The following table gives electron affinity and minimum direct gap for 11 films that contain aluminium. Each value is a calculated one. The method is PW91, and the program is GPAW 26.7.0. A separate relaxation with PBEsol gave the crystal structures used here.

```
crystal              crystal structure                   film  electron affinity (eV)  minimum direct gap (eV)
AlIn5N6(10-10)                    P31m                  5.2 Å                    4.70                    0.319
Al2AsP(11-20)                      R3m                 13.8 Å                    4.47                    1.269
Al2Ga3InSb6(10-10)                P31m                  6.6 Å                    4.30                    0.942
GaAlAs2(11-20)                     R3m                 10.0 Å                    4.27                    1.165
Al2Ga2In2As3P3(100)                  –  8 Å, P at the surface                    4.17                    1.142
Al3GaSb3P(010)                      Cm                  8.5 Å                    4.01                    1.157
AlGaInSb3(11-20)                  P3m1                  8.9 Å                    3.97                    1.090
GaAlP2(010)                     Pmc2_1                  6.7 Å                    3.78                    1.789
Al2GaAsP2(11-20)                  P3m1                  3.9 Å                    3.77                    2.132
ScAlGaN3(110)                     I4mm                  4.3 Å                    2.95                    1.282
AlBN2(11-20)                      P3m1                  5.7 Å                    2.75                    2.364
```

The electron affinity ranges from 2.75 eV for AlBN2(11-20) to 4.70 eV for AlIn5N6(10-10). Crystals with a larger electron affinity mostly have a smaller minimum direct gap. An exception is Al2AsP(11-20). Its electron affinity of 4.47 eV is larger than the 3.97 eV of AlGaInSb3(11-20). Its minimum direct gap of 1.269 eV is larger than the 1.090 eV of AlGaInSb3(11-20). A mean electron affinity of 3.47 eV holds for the 3 crystals that contain nitrogen. The other crystals have a mean electron affinity of 4.09 eV.